# Substitution energy, change in volume per atom and density of states near the Fermi level of lead-doped crystals

Calculated values of the substitution energy, change in volume per atom and density of states near the Fermi level are reported for 16 lead-doped crystals. VASP 6.6.1 was used throughout, with r2SCAN as the method.

| crystal | crystal structure | defect | substitution energy (eV) | change in volume (%) | DOS within 0.4 eV of the Fermi level (states/eV per atom) |
|---|---|---|---|---|---|
| Rh | fcc | Pb-doped, cell of 27 atoms | 0.960 | 2.26 | 1.41 |
| CdPt3 | Cu3Au type | Pb-doped, cell of 32 atoms | 0.480 | 0.89 | 0.77 |
| Nb3Bi | Pm-3n | Pb-doped, cell of 32 atoms | 0.203 | 0.02 | 0.70 |
| InRh | CsCl type | Pb-doped, cell of 32 atoms | 1.568 | 0.70 | 0.53 |
| NbAlWC | P6_3mc | Pb-doped, cell of 32 atoms | 2.092 | 1.85 | 0.47 |
| HfTi2CN2 | Imm2 | Pb-doped, cell of 30 atoms | 8.343 | 4.07 | 0.34 |
| LuInAu2 | Heusler | Pb-doped, cell of 32 atoms | 0.653 | 0.83 | 0.34 |
| Zr2TaNbN4 | Pmm2 | Pb-doped, cell of 32 atoms | 6.481 | 3.08 | 0.33 |
| LiBi | P4/mmm | Pb-doped, cell of 32 atoms | 0.089 | -0.11 | 0.33 |
| MgPt5P | P4/mmm | Pb-doped, cell of 28 atoms | 2.374 | 1.93 | 0.30 |
| LiHg | CsCl type | Pb-doped, cell of 32 atoms | 0.087 | 1.87 | 0.30 |
| Hf2SiAs3 | P-4m2 | Pb-doped, cell of 24 atoms | 2.277 | 2.56 | 0.29 |
| La2BiO2 | I4/mmm | Pb-doped, cell of 25 atoms | 0.700 | 0.67 | 0.20 |
| Zr2Hf2C3N | R-3m | Pb-doped, cell of 32 atoms | 7.763 | 2.25 | 0.19 |
| AlGaInBSb4 | Cm | Pb-doped, cell of 32 atoms | 0.993 | 2.34 | 0.11 |
| Ga2SbP | P3m1 | Pb-doped, cell of 36 atoms | 1.247 | 2.44 | 0.11 |

A larger change in volume per atom is generally accompanied by a higher substitution energy, although the trend is not strict. Contrary to this tendency, Pb-doped LiHg has a larger change in volume per atom than Pb-doped La2BiO2 (1.87 % against 0.67 %), while its substitution energy is lower (0.087 eV against 0.700 eV). Of all entries, Pb-doped HfTi2CN2 shows the largest change in volume per atom (4.07 %) and Pb-doped LiBi the smallest (-0.11 %). The defects are considered in the neutral state, with energies given for exchange of atoms with the pure elements.